Crystals that contain tin: formation energy and minimum direct gap

We calculated the formation energy and minimum direct gap of 11 crystals that contain tin with r2SCAN, using GPAW. The results are listed below.

| crystal | structure | formation energy (eV/atom) | minimum direct gap (eV) |
|---|---|---|---|
| CdCu2SnS4 | I-42m | −0.5477 | 0.307 |
| Cu2ZnSnS4 | Pmn2_1 | −0.5885 | 0.419 |
| Ge2SnS3 | Cm | −0.2648 | 0.470 |
| CdSnSeS | R3m | −0.5303 | 0.773 |
| Al2SnPbO6 | R32 | −2.1603 | 1.332 |
| Cs2SnAs2 | Ibam | −0.5923 | 1.544 |
| ZnSnO3 | R-3 | −1.7257 | 2.244 |
| HfSn3O8 | I-42m | −2.2304 | 2.696 |
| Ba3Ti2SnO9 | Cmmm | −3.0614 | 2.769 |
| Sc2Sn2O7 | Fd-3m | −2.6656 | 3.591 |
| SnSiO4 | Cc | −2.1714 | 3.929 |

The formation energy and the minimum direct gap tend to move in opposite directions: a higher formation energy usually comes with a smaller minimum direct gap. The tendency does not hold for Ge2SnS3 and CdCu2SnS4. Although Ge2SnS3 has a higher formation energy (−0.2648 eV/atom against −0.5477 eV/atom), its minimum direct gap of 0.470 eV is larger than the 0.307 eV of CdCu2SnS4. For the 4 entries that contain sulfur, the mean minimum direct gap comes to 0.492 eV. The other entries average 2.586 eV. Similar formation energies do not guarantee similar minimum direct gaps: Al2SnPbO6 has −2.1603 eV/atom and 1.332 eV, SnSiO4 has −2.1714 eV/atom and 3.929 eV.